### Band gap, electron affinity and ionisation energy for films that contain zinc

For each of 7 films that contain zinc, the band gap, electron affinity and ionisation energy were calculated using PBE as implemented in the unnamed plane-wave code, and the results are collected in the following table.

```
crystal,crystal structure,film,band gap (eV),electron affinity (eV),ionisation energy (eV)
ZnS(110),zinc blende,7.7 Å,2.421,3.680,6.101
MgZn2O3(010),Imm2,9.8 Å,1.739,4.355,6.094
Zn2SeS(11-20),P3m1,4.0 Å,2.765,3.263,6.028
ZnHg2SeS2(11-20),P3m1,10.4 Å,0.781,4.783,5.564
Ba2ZnMoO6(110),Fm-3m,11.6 Å,1.966,3.483,5.449
ZnHgO2(11-20),P3m1,6.8 Å,1.188,4.987,6.175
ZnAlInO4(11-20),R3m,4.9 Å,1.248,4.461,5.709
```

The values of band gap span the interval between 0.781 eV, for ZnHg2SeS2(11-20), and 2.765 eV, for Zn2SeS(11-20). As a rule, though not in every case, the electron affinity is smaller for crystals whose band gap is larger. A comparison of ZnS(110) and Ba2ZnMoO6(110) runs against this tendency. ZnS(110) has the larger band gap of the two (2.421 eV against 1.966 eV), while its electron affinity (3.680 eV) is larger than that of Ba2ZnMoO6(110) (3.483 eV).